Crystals of space group Fm-3m compared by elastic constant C11, Debye temperature and maximum zone-centre phonon frequency without LO shift

For 12 crystals of space group Fm-3m we tabulate the elastic constant C11, Debye temperature and maximum zone-centre phonon frequency without LO shift. These are computed results, obtained with MACE-MPA-0 using MACE 0.3.16. Unlike the other columns, the mean atomic mass is fixed by the formula and was not computed.

```
crystal    C11 (GPa)  mean atomic mass (u)  elastic Debye temperature (K)  max. phonon at Γ, no LO shift (cm⁻¹)
Ba2AlOsS6      107.6                  68.4                         226.15                                   360
BaNb2PbO6      274.1                  62.6                         383.71                                   588
SrCaNb2O6      356.4                  41.0                         526.39                                   728
Ba2TaGaO6      214.7                  62.1                         445.90                                   743
Sr2RuSnO6      257.0                  49.1                         473.74                                   766
Sr2HfSiO6      326.8                  47.8                         598.71                                   795
Ba2CaWO6       205.1                  59.5                         408.75                                   800
K2TaSbO6       328.8                  47.7                         597.22                                   810
K2TaVO6        341.3                  40.6                         634.63                                   825
SrCaTi2O6      323.0                  31.9                         706.26                                   840
KYHf2O6        335.5                  58.1                         489.50                                   861
KScTi2O6       348.8                  27.6                         731.96                                   886
```

The elastic constant C11 ranges from 107.6 GPa for Ba2AlOsS6 up to 356.4 GPa for SrCaNb2O6. As a general trend, a crystal with a higher elastic constant C11 tends to have a lower mean atomic mass. One case running against this is KYHf2O6, whose elastic constant C11 (335.5 GPa) exceeds that of SrCaTi2O6 (323.0 GPa) while its mean atomic mass (58.1 u) is higher than that of SrCaTi2O6 (31.9 u).